Films with (010) faces: electron affinity, band gap and ionisation energy

Here are calculated values for 19 films with (010) faces, covering electron affinity, band gap and ionisation energy, obtained with LDA using SIESTA 5.4.2. The geometries used here come from an earlier relaxation with PBE.

\begin{tabular}{lrrrrr}
\hline
crystal & crystal structure & film & electron affinity (eV) & band gap (eV) & ionisation energy (eV) \\
\hline
SrMgF4(010) & Cmc2\_1 & 22.1 Å & 1.9 & 6.073 & 8.0 \\
Ca4AsPI2(010) & C2/m & 10.9 Å & 2.4 & 1.153 & 3.5 \\
ZrTiPb2O6(010) & Amm2 & 12.0 Å & 3.1 & 2.385 & 5.5 \\
K2TaAgS4(010) & Fddd & 16.9 Å & 3.4 & 1.735 & 5.2 \\
Sc2AlInN4(010) & C2/m & 7.9 Å & 3.5 & 0.620 & 4.1 \\
Mg4Te3Se(010) & Cm & 11.3 Å & 3.6 & 2.444 & 6.0 \\
Zn4SeS3(010) & Cm & 9.8 Å & 3.9 & 2.284 & 6.2 \\
Si3Ge(010) & Imm2 & 12.9 Å, H-capped & 4.0 & 0.507 & 4.5 \\
GeSn(010) & P2\_1/m & 8.8 Å, H-capped & 4.0 & 0.500 & 4.5 \\
Si2N2O(010) & Cmc2\_1 & 5.5 Å & 4.2 & 2.489 & 6.6 \\
Cd2HgTe2Se(010) & Imm2 & 6.9 Å & 4.2 & 1.162 & 5.4 \\
Si2Ge2SnC(010) & Cm & 3.7 Å & 4.2 & 0.708 & 4.9 \\
Al2GaInN4(010) & Cm & 6.5 Å & 4.3 & 1.607 & 5.9 \\
TaNbO5(010) & P2\_1/m & 3.9 Å & 4.3 & 2.571 & 6.9 \\
Ga2Se3(010) & Cc & 12.0 Å & 4.4 & 1.152 & 5.6 \\
GaIn5As6(010) & Cm & 19.5 Å & 4.7 & 0.210 & 4.9 \\
Ga3InN4(010) & Cm & 8.3 Å & 4.7 & 1.040 & 5.8 \\
AlGaTlP3(010) & Imm2 & 6.0 Å & 5.0 & 0.324 & 5.3 \\
Ge2SiN4(010) & P2\_1/m & 6.1 Å & 5.0 & 1.264 & 6.3 \\
\hline
\end{tabular}

The ionisation energy is highest for SrMgF4(010), at 8.0 eV, and lowest for Ca4AsPI2(010), at 3.5 eV. There is a general tendency for the ionisation energy to be higher where the band gap is larger, with some exceptions. One pair that goes against the trend is Ca4AsPI2(010) and AlGaTlP3(010). The band gap is 1.153 eV for Ca4AsPI2(010) and 0.324 eV for AlGaTlP3(010), while the ionisation energy is 3.5 eV and 5.3 eV, so the ionisation energy of Ca4AsPI2(010) is lower despite its larger band gap. The mean ionisation energy is 6.3 eV over the 3 crystals that contain oxygen and 5.4 eV over the others.